# The band gaps of crystals that contain selenium

Using VASP and HSEsol, we obtained the band gaps of 9 crystals that contain selenium, listed in the table that follows. Before the calculations reported here, each structure was relaxed with PBE. Unlike the calculated values, the mean atomic mass comes from the formula rather than from the calculations.

```
crystal     structure  mean atomic mass (u)  band gap (eV)
Li2GeSe2S          Cc                 46.09           2.60
Li4SiGeSe6         Cm                 50.19           2.41
Zn2SeS            R3m                 60.45           2.35
Cd6Te2SeS3       P31m                 92.07           1.04
InSe             Pnnm                 96.90           1.48
MgHgTeSe         Pmm2                107.87           1.02
Sb2Te2Se           Cm                115.54           0.34
Tl3AsSe4        I-43m                125.49           1.34
Pb4Te3Se         P3m1                161.32           1.44
```

On the whole, the mean atomic mass falls as the band gap rises. Compare Pb4Te3Se and MgHgTeSe. Pb4Te3Se has the larger band gap, 1.44 eV against 1.02 eV, yet the mean atomic mass of Pb4Te3Se, at 161.32 u, is higher than the 107.87 u of MgHgTeSe.